## Crystals that contain sodium: formation energy, density, band gap and mean nearest-neighbour distance

We calculated formation energy, density, band gap and mean nearest-neighbour distance for 7 crystals that contain sodium with LDA, using VASP, and put the results in the table below.

| crystal | structure | formation energy (eV/atom) | density (g/cm³) | band gap (eV) | mean nearest-neighbour distance (Å) |
|---|---|---|---|---|---|
| Na2S | antifluorite | -1.158 | 2.00 | 2.497 | 2.7623 |
| Na3LiS4 | P-3m1 | -0.938 | 2.21 | 1.189 | 2.4612 |
| Cs4BaNa7 | P-3m1 | 0.023 | 2.28 | 0.000 | 3.9036 |
| Ba3NaSbO6 | R-3c | -2.639 | 6.13 | 3.074 | 2.2231 |
| BaNaZrBiO6 | F-43m | -2.548 | 6.57 | 1.612 | 2.2294 |
| Na2Hg2CS | P-6m2 | 0.416 | 6.88 | 0.000 | 2.5808 |
| NaNi2Au2P4 | P-3m1 | -0.101 | 7.26 | 0.000 | 2.3068 |

Formation energy and band gap mostly pull in opposite directions in this table. Na2S and BaNaZrBiO6 don't follow the trend. The formation energy of Na2S is -1.158 eV/atom, that of BaNaZrBiO6 -2.548 eV/atom, yet Na2S has the larger band gap: 2.497 eV against 1.612 eV.